We calculated the formation energy and mean nearest-neighbour distance of 19 crystals that contain gallium with MACE-MPA-0 in MACE and list the results below. The mean atomic mass is independent of the calculations, being determined by the formula.

| crystal | structure | formation energy (eV/atom) | mean nearest-neighbour distance (Å) | mean atomic mass (u) |
|---|---|---|---|---|
| GaHO2 | Pa-3 | -1.610 | 1.4081 | 26 |
| Al4GaCuO8 | F-43m | -2.613 | 1.9120 | 26 |
| Li2GaInO4 | P-6m2 | -1.787 | 1.8793 | 33 |
| Sc3Zn2GaO8 | R-3m | -2.756 | 2.0485 | 33 |
| GaAlP2 | P-4m2 | -0.530 | 2.3813 | 40 |
| Ga4InBN6 | P3m1 | -0.285 | 1.8712 | 41 |
| MgGa2P2 | R-3m | -0.391 | 2.4925 | 45 |
| Ga3AsN2 | P3m1 | -0.212 | 2.0565 | 52 |
| GaInN2 | R3m | -0.169 | 2.0132 | 53 |
| CeGa3B3 | R3m | 0.144 | 1.9876 | 55 |
| Ga2InP3 | Imm2 | -0.348 | 2.4185 | 58 |
| Al4GaSbAs4 | R3m | -0.395 | 2.4878 | 60 |
| Mn3Ga2Co6Ge | P-3m1 | -0.261 | 2.4681 | 61 |
| Ga4SiGeSe2 | I-4 | -0.231 | 2.4443 | 67 |
| EuAl2GaAs | P3m1 | -0.431 | 2.6690 | 70 |
| GaTlS2 | I222 | -0.331 | 2.5938 | 85 |
| AlGaSb4As6 | P3m1 | -0.048 | 2.6180 | 86 |
| Ga3In2Sb5 | Imm2 | -0.137 | 2.7181 | 105 |
| AlGaBi2 | Cm | 0.038 | 2.7693 | 129 |

Crystals with a larger mean nearest-neighbour distance tend to have a higher mean atomic mass as well. The trend does not hold for GaAlP2 relative to CeGa3B3. The mean nearest-neighbour distance is larger for GaAlP2 (2.3813 Å) than for CeGa3B3 (1.9876 Å), while the mean atomic mass is lower for GaAlP2 (40 u) than for CeGa3B3 (55 u). AlGaBi2 has the largest mean nearest-neighbour distance in the table, at 2.7693 Å, and GaHO2 the smallest, at 1.4081 Å.

Whether every crystal listed here can actually be made is not settled by such calculations, and some are known only on paper.